## Calculated ionisation energy, electron affinity and minimum direct gap for films that contain zinc

For 19 films that contain zinc, ionisation energy, electron affinity and minimum direct gap were calculated with HSEsol in VASP 6.6.1. The table sums up what came out. The crystal structures had been relaxed beforehand with PBEsol.

| crystal | crystal structure | film | ionisation energy (eV) | electron affinity (eV) | minimum direct gap (eV) |
|---|---|---|---|---|---|
| ZnO(10-10) | wurtzite | 11.2 Å | 7.0 | 4.62 | 2.420 |
| Zn3CdO4(11-20) | P3m1 | 4.9 Å | 7.0 | 4.20 | 2.786 |
| ZnCdHgTe3(11-20) | P3m1 | 9.0 Å | 5.7 | 3.78 | 1.877 |
| Zn2Hg2TeS3(11-20) | – | 8 Å, Te at the surface | 6.0 | 3.70 | 2.313 |
| ZnCdTeSe(11-20) | P3m1 | 8.5 Å | 6.0 | 3.64 | 2.383 |
| ZnHgS2(11-20) | P3m1 | 3.9 Å | 6.8 | 3.55 | 3.227 |
| ZnHgSeS(11-20) | P3m1 | 4.0 Å | 6.6 | 3.53 | 3.059 |
| ZnS(110) | – | 10 Å, S at the surface | 6.8 | 3.22 | 3.575 |
| MgZnTe2(11-20) | R3m | 8.8 Å | 6.1 | 3.20 | 2.916 |
| Zn3SeS2(11-20) | R3m | 7.7 Å | 6.7 | 3.19 | 3.537 |
| Zn5Te2S3(110) | – | 10 Å, Te at the surface | 5.1 | 3.16 | 2.175 |
| MgZn2O3(110) | – | 9 Å, Mg at the surface | 5.4 | 3.11 | 2.328 |
| ScZnAlO4(11-20) | R3m | 4.9 Å | 7.0 | 3.00 | 4.074 |
| MgZn2S3(11-20) | R3m | 5.8 Å | 6.9 | 2.92 | 4.016 |
| Mg3ZnO4(11-20) | R-3m | 7.5 Å | 5.7 | 2.87 | 2.810 |
| NaZnP(100) | P4/nmm | 12.0 Å | 4.2 | 2.69 | 1.468 |
| Sr2Zn2SbAsF2(100) | – | 8 Å, Sb at the surface | 3.6 | 2.55 | 1.219 |
| MgZnNF(11-20) | P-6m2 | 3.5 Å | 6.0 | 2.53 | 3.667 |
| SrZnAsF(100) | – | 8 Å, As at the surface | 4.1 | 2.33 | 1.728 |

In most cases a larger minimum direct gap goes along with a higher ionisation energy. MgZnNF(11-20) and ZnO(10-10) are a case where it does not hold. MgZnNF(11-20) has 3.667 eV for minimum direct gap and ZnO(10-10) has 2.420 eV, yet the ionisation energy of MgZnNF(11-20) is lower, at 6.0 eV against 7.0 eV. For minimum direct gap, the range runs from 1.219 eV for Sr2Zn2SbAsF2(100) up to 4.074 eV for ScZnAlO4(11-20).